This page collects formation energy, Poisson's ratio and Debye temperature for 14 crystals that contain phosphorus. All values come from MACE-MPA-0+D3(BJ) calculations in MACE 0.3.16.

| crystal | structure | formation energy (eV/atom) | Poisson's ratio | elastic Debye temperature (K) |
|---|---|---|---|---|
| TaNb2P3 | Cm | -1.0417 | 0.287 | 528.44 |
| Al6GaP7 | Cm | -0.5585 | 0.310 | 494.81 |
| Al3AsP2 | P3m1 | -0.5276 | 0.320 | 451.82 |
| GaAlP2 | Pmn2_1 | -0.4858 | 0.304 | 437.28 |
| CaAgPO4 | Cmcm | -2.4004 | 0.321 | 422.49 |
| Ga3BP4 | R3m | -0.2129 | 0.306 | 415.41 |
| Al3As2P | Imm2 | -0.4792 | 0.322 | 403.98 |
| Al5GaAs4P2 | Cm | -0.4549 | 0.316 | 389.08 |
| Ga5AsP4 | Cm | -0.3951 | 0.288 | 371.97 |
| Al3Ga3SbAs3P2 | P31m | -0.3656 | 0.309 | 340.13 |
| GaIn3As2P2 | P-4m2 | -0.2112 | 0.326 | 256.95 |
| In6SbAs2P3 | Cm | -0.1463 | 0.335 | 230.67 |
| In4As3P | P-43m | -0.1826 | 0.340 | 225.32 |
| Hg2GeSnP4 | I-4 | 0.0525 | 0.368 | 219.93 |

At the top of the range for Poisson's ratio stands Hg2GeSnP4 with 0.368. At the bottom stands TaNb2P3 with 0.287. Crystals with a higher Poisson's ratio mostly have a lower Debye temperature.

Compare Al3AsP2 with Ga5AsP4: Al3AsP2 has the higher Poisson's ratio, 0.320 against 0.288, while its Debye temperature of 451.82 K is higher than the 371.97 K of Ga5AsP4. On average, the Poisson's ratio comes to 0.334 for the 3 crystals that contain indium and to 0.314 for the rest. Al6GaP7 and Al3Ga3SbAs3P2 show that a similar Poisson's ratio (0.310 and 0.309) can go with clearly different Debye temperatures (494.81 K and 340.13 K).